Density, density of states near the Fermi level and volume per atom of crystals of space group C2/m

With PBE in CP2K, the density, density of states near the Fermi level and volume per atom were calculated for 17 crystals of space group C2/m. The results are listed in the table. The mean atomic mass was not calculated here. It is given by the chemical formula alone.

```
crystal    density (g/cm³)  DOS within 0.2 eV of the Fermi level (states/eV per atom)  volume per atom (Å³)  mean atomic mass (u)
MnFeB8               4.470                                                      0.123                 7.327                  19.7
TaNbGa6              8.900                                                      0.182                16.144                  86.5
Sr2ZrNbO6            5.419                                                      0.238                13.955                  45.5
Li3Al2Sb2            3.470                                                      0.268                21.762                  45.5
Ta2Nb2CN3           11.613                                                      0.314                10.755                  75.2
HfTiNb2C4            8.410                                                      0.329                11.359                  57.5
TaNb4C5              9.081                                                      0.347                11.203                  61.3
Al3Ag                4.642                                                      0.348                16.885                  47.2
TaW7                18.776                                                      0.384                16.227                 183.5
Ta4Nb2N3            13.098                                                      0.388                13.405                 105.7
Ta2Cr2CN3           11.320                                                      0.390                 9.533                  65.0
NbW7                17.646                                                      0.402                16.230                 172.5
Ta2V2CN3            10.991                                                      0.447                 9.779                  64.7
Ni3Sn4               8.174                                                      0.463                18.891                  93.0
W4Mo                17.281                                                      0.479                15.976                 166.3
Al3Ni                4.068                                                      0.479                14.249                  34.9
Al4Ni3               4.666                                                      0.513                14.440                  40.6
```

In most cases, a higher density goes with a higher mean atomic mass. Exceptions may occur. One exception is Ta2V2CN3 compared with Ni3Sn4: Ta2V2CN3 has the higher density of the two (10.991 g/cm³ against 8.174 g/cm³), yet its mean atomic mass is lower (64.7 u against 93.0 u). Why is Ni3Sn4 less dense than Ta2V2CN3 despite heavier atoms? The volume per atom is 18.891 Å³ for Ni3Sn4 and 9.779 Å³ for Ta2V2CN3. Density equals the mean atomic mass divided by this volume, so the larger volume of Ni3Sn4 explains the result. MnFeB8 and Li3Al2Sb2 form a further exception. Density: 4.470 g/cm³ for MnFeB8, 3.470 g/cm³ for Li3Al2Sb2. So the higher density belongs to MnFeB8. Mean atomic mass: 19.7 u for MnFeB8, 45.5 u for Li3Al2Sb2. Against the tendency, the mean atomic mass of MnFeB8 is lower. In Li3Al2Sb2, the atoms are heavier on average than in MnFeB8. They also take up more room, with 21.762 Å³ per atom against 7.327 Å³. Because density is mean atomic mass divided by volume per atom, this larger volume makes Li3Al2Sb2 the less dense of the two. If only the 3 crystals that contain tungsten are taken, the mean density is 17.901 g/cm³. For the others, the mean is 7.737 g/cm³.